The table below lists the shear modulus, electronic permittivity and effective hole mass of 10 crystals that contain titanium, all calculated with PBEsol in VASP.

| crystal | structure | shear modulus (GPa) | electronic relative permittivity | hole mass (mₑ) |
|---|---|---|---|---|
| Cs2TiAg2Se4 | P4_2/mcm | 13.9 | 5.7 | 0.5 |
| La2TiPbO6 | R-3 | 41.9 | 6.4 | 0.8 |
| HfTiPb2O6 | R3m | 44.0 | 6.9 | 0.6 |
| MgTiZnSnO6 | R3 | 61.5 | 4.9 | 1.5 |
| ZrTiCo2As2 | P-4m2 | 92.8 | 18.7 | 1.1 |
| Sr2ZrTiO6 | P4/m | 102.3 | 5.4 | 1.2 |
| Ba3ZrTi2O9 | P-3m1 | 109.0 | 6.0 | 1.1 |
| BaSrTi2O6 | Fm-3m | 117.1 | 6.6 | 1.1 |
| TiSi2SnO8 | Immm | 136.9 | 4.8 | 1.6 |
| TiSi2GeO8 | P-1 | 155.1 | 4.8 | 1.5 |

On the whole, the effective hole mass rises with the shear modulus. One exception is given by BaSrTi2O6 and MgTiZnSnO6: the shear modulus is higher for BaSrTi2O6 (117.1 GPa) than for MgTiZnSnO6 (61.5 GPa), while the effective hole mass is smaller for BaSrTi2O6 (1.1 mₑ) than for MgTiZnSnO6 (1.5 mₑ). At the top end of the shear modulus values sits TiSi2GeO8 with 155.1 GPa. At the bottom end is Cs2TiAg2Se4 with 13.9 GPa.